For 11 crystals of space group C2/m, the mean nearest-neighbour distance and bulk modulus were calculated with PET-MAD-S 1.6 using UPET 0.3.1. The results are collected in the following table. The mean atomic mass requires no calculation of the crystal, as it is fixed by the chemical formula.

\begin{tabular}{lrrr}
\hline
crystal & mean nearest-neighbour distance (Å) & mean atomic mass (u) & bulk modulus (GPa) \\
\hline
HfNb3N4 & 2.24 & 64.15 & 274 \\
Ti5SnN6 & 2.12 & 36.84 & 255 \\
WMoSi4 & 2.58 & 65.36 & 196 \\
YSc2N3 & 2.26 & 36.81 & 167 \\
Nb3Mo4 & 2.75 & 94.65 & 154 \\
ReGe2 & 2.55 & 110.49 & 136 \\
HfMoO5 & 1.87 & 50.63 & 110 \\
Hf3S4 & 2.56 & 94.82 & 101 \\
Sn7Se5S2 & 2.96 & 92.14 & 51 \\
Pb6Te2SeS3 & 3.04 & 139.46 & 48 \\
BaW2Se6 & 2.54 & 108.76 & 46 \\
\hline
\end{tabular}

Crystals with a higher bulk modulus tend to have a lower mean atomic mass, although the relation is not strict. Not every pair follows the trend, however. HfNb3N4 has a higher bulk modulus than YSc2N3, with 274 GPa compared with 167 GPa, but its mean atomic mass of 64.15 u is higher than the 36.81 u of YSc2N3.